Table of formation energy and volume per atom for crystals that contain tin

Using SIESTA with WC, we computed formation energy and volume per atom for 12 crystals that contain tin. The values follow.

```
crystal      structure  formation energy (eV/atom)  volume per atom (Å³)
Cu7Ag2Sn2Sb       P3m1                      0.1095                  15.2
Ge2SnSe3          Immm                     −0.3416                  24.1
MgHgSn2As4         I-4                     −0.1527                  28.5
Ba2ZrSnO6       P4/mmm                     −2.9455                  14.5
AgAuSn8           C222                     −0.0598                  25.4
Si3Sn             P3m1                      0.1422                  23.7
Zn2SiSnSb4         I-4                      0.0889                  29.6
Ni3Cu3Sn2          R3m                     −0.0106                  13.3
CuSn4             Ccce                      0.0071                  23.9
Si7Sn             P3m1                      0.0931                  21.9
CsLaSn2S6       P4/mmm                     −1.0117                  25.5
Mg2GeSn5O8          Pm                     −1.5882                  15.2
```

The highest formation energy belongs to Si3Sn (0.1422 eV/atom), the lowest to Ba2ZrSnO6 (−2.9455 eV/atom). Across these crystals, the formation energy says little about the volume per atom.